## Calculated densities of states near the Fermi level for crystals that contain aluminium

Take 8 crystals that contain aluminium. Their densities of states near the Fermi level were worked out with LDA in VASP, and that is what the table shows. All crystal structures had been relaxed with PBE+D3(BJ) before these calculations were run. The mean atomic mass is just the formula worked out, not something the calculations produce.

| crystal | mean atomic mass (u) | DOS within 0.2 eV of the Fermi level (states/eV per atom) |
|---|---|---|
| AlP3N4 (Pmm2) | 22.0 | 0.3 |
| AlP3N4 (Imm2) | 22.0 | 0.2 |
| Ti2AlPd3I2 (I-4m2) | 87.0 | 0.9 |
| VAlTe4 (P2/m) | 98.1 | 0.7 |
| Al4Te3 (R-3m) | 70.1 | 0.4 |
| Zr2AlPd3Cl2 (I-4m2) | 74.9 | 0.6 |
| Ti2AlPd3Cl2 (I-4m2) | 64.1 | 0.7 |
| AlBP2 (P-3m1) | 24.9 | 0.3 |

There is a tendency here: where the density of states near the Fermi level is higher, the mean atomic mass is usually higher too. The tendency does not hold for every pair. Ti2AlPd3Cl2 has the higher density of states near the Fermi level (0.7 states/eV per atom against 0.6 states/eV per atom for Zr2AlPd3Cl2), yet its mean atomic mass of 64.1 u is lower than that of Zr2AlPd3Cl2, at 74.9 u. Of all the crystals here, the density of states near the Fermi level is highest for Ti2AlPd3I2 (0.9 states/eV per atom) and lowest for AlP3N4 (Imm2) (0.2 states/eV per atom). Of the crystals here, 3 contain phosphorus. Their mean density of states near the Fermi level is 0.3 states/eV per atom, against 0.7 states/eV per atom for the others.